I calculated the density and volume per atom of 12 crystals that contain barium with PET-MAD-S 1.6, using UPET, and collected the results in the table below. The column with the mean atomic mass comes from the formulas, not from the calculations.

```
crystal    structure  density (g/cm³)  volume per atom (Å³)  mean atomic mass (u)
Ba2ZrTiO6       P4mm            6.074                13.936                  51.0
Ba2PdH6         Cmce            5.053                14.134                  43.0
BaSnF6          R-3m            5.074                15.136                  46.3
BaCd2P2        P-3m1            5.469                25.753                  84.8
BaZrIn6       P4/mmm            7.306                26.066                 114.7
BaPdAs         P-6m2            6.744                26.155                 106.2
BaHfGeCl         R3m            6.594                26.687                 106.0
Ba2AuN           R3m            7.211                27.959                 121.4
BaLu2Hf        P-6m2            9.117                30.313                 166.4
BaHgGeSe4       Ama2            5.606                30.737                 103.8
BaZnGeSb2      P-6m2            5.230                32.950                 103.8
Ba3BiN      P6_3/mmc            6.135                34.371                 127.0
```

Of all the crystals here, Ba3BiN has the largest volume per atom (34.371 Å³) and Ba2ZrTiO6 the smallest volume per atom (13.936 Å³). Crystals with a higher mean atomic mass mostly have a larger volume per atom as well. Compare BaZrIn6 with BaHgGeSe4. With 114.7 u against 103.8 u, BaZrIn6 has a higher mean atomic mass, yet its volume per atom of 26.066 Å³ is smaller than the 30.737 Å³ of BaHgGeSe4. Averaged over the 3 crystals that contain germanium, the volume per atom is 30.125 Å³. For the rest it is 23.758 Å³.